For 9 crystals of space group P-43m, the formation energy, mean nearest-neighbour distance and density listed in the table are results of calculations carried out with Quantum ESPRESSO 7.5 at the LDA level.

| crystal | formation energy (eV/atom) | mean nearest-neighbour distance (Å) | density (g/cm³) |
|---|---|---|---|
| Hg4Te3Se | -0.1179 | 2.7081 | 8.158 |
| Mg4Ag4Sb3As | -0.2637 | 2.7246 | 6.319 |
| Ti3SnC4 | 0.1587 | 2.0365 | 4.850 |
| Ca4SiIBr3 | -1.3602 | 2.9037 | 2.932 |
| Sr4SiIBr3 | -1.4533 | 3.0396 | 3.446 |
| CdHg3S4 | -0.3444 | 2.5074 | 7.140 |
| Al3AsN4 | -0.9253 | 1.9264 | 3.872 |
| K3Li5S4 | -1.1421 | 2.6732 | 1.805 |
| Ba4GeBr4 | -1.6627 | 3.1579 | 3.973 |

The data suggest that the formation energy is generally lower in crystals whose mean nearest-neighbour distance is larger. One pair that goes against it is Hg4Te3Se and Al3AsN4. Although Hg4Te3Se has the larger mean nearest-neighbour distance, 2.7081 Å compared with 1.9264 Å, its formation energy of -0.1179 eV/atom is higher than the -0.9253 eV/atom of Al3AsN4. A further exception is found in Mg4Ag4Sb3As and K3Li5S4: Mg4Ag4Sb3As has the larger mean nearest-neighbour distance (2.7246 Å against 2.6732 Å), yet its formation energy of -0.2637 eV/atom is higher than the -1.1421 eV/atom of K3Li5S4. A similar mean nearest-neighbour distance does not guarantee a similar formation energy: Hg4Te3Se and K3Li5S4, with 2.7081 Å and 2.6732 Å, have formation energies of -0.1179 eV/atom and -1.1421 eV/atom.